### A survey of crystals of two elements: computed Fermi velocity and density of states near the Fermi level

The following table reports calculated values of the Fermi velocity and density of states near the Fermi level for 6 crystals of two elements, obtained at the revPBE level in Elk. Structural relaxation preceded the calculations and was performed with PBE. Only the mean atomic mass is independent of the calculations, being determined by the formula alone.

\begin{tabular}{lrrr}
\hline
crystal & mean Fermi velocity (×10⁵ m/s) & DOS within 0.2 eV of the Fermi level (states/eV per atom) & mean atomic mass (u) \\
\hline
ScIr3 (Cu3Au type) & 3.98 & 1.1 & 155.40 \\
TiCu (CsCl type) & 1.92 & 1.9 & 55.71 \\
ZrC (rock salt) & 5.63 & 0.2 & 51.62 \\
YAu (CsCl type) & 6.02 & 0.6 & 142.94 \\
NiAs (NiAs type) & 5.23 & 0.6 & 66.81 \\
WMo2 (I4/mmm) & 6.84 & 0.6 & 125.25 \\
\hline
\end{tabular}

At one end of the range of Fermi velocities stands WMo2 with 6.84 ×10⁵ m/s, at the other TiCu with 1.92 ×10⁵ m/s. Taken together, the entries show the Fermi velocity falling as the density of states near the Fermi level grows in most cases, so that a higher density of states near the Fermi level mostly goes with a lower Fermi velocity. A counterexample is provided by WMo2, whose density of states near the Fermi level is higher than that of ZrC (0.6 states/eV per atom against 0.2 states/eV per atom) while its Fermi velocity is higher (6.84 ×10⁵ m/s against 5.63 ×10⁵ m/s).